### Computed volume per atom and density of crystals of 5 elements

For 12 crystals of 5 elements, the volume per atom and density given below were calculated with PBEsol using VASP.

```
crystal           structure  volume per atom (Å³)  density (g/cm³)
Ag3Sn2Pb5Bi2Te12         P1                 30.25              8.1
AlGaInBAs4               P1                 21.59              5.0
La2Bi2S4OF            P-4m2                 21.35              6.7
Hf2Pd2Se2Br2O3         P6mm                 19.99              7.1
RbCdCO3F              P-6m2                 14.52              4.5
NiPdIrWMo                Cm                 14.18             14.9
KCdCO3F               P-6m2                 13.92              3.9
KBaLiZnF6             F-43m                 13.00              4.6
KCaHfSbO6             F-43m                 12.94              6.1
SrEuMgWO6             F-43m                 12.29              7.3
NaLaMnMoO6               Cm                 11.10              6.1
Hf3Al3W2Mo2N10           P1                  9.91             11.0
```

The volume per atom and the density vary here without a clear connection. Mean atomic mass in u, divided by volume per atom in Å³ and multiplied by 1.6605, gives the density in g/cm³. Among these crystals, KCdCO3F has the lowest density, 3.9 g/cm³, while that of NiPdIrWMo is highest, 14.9 g/cm³.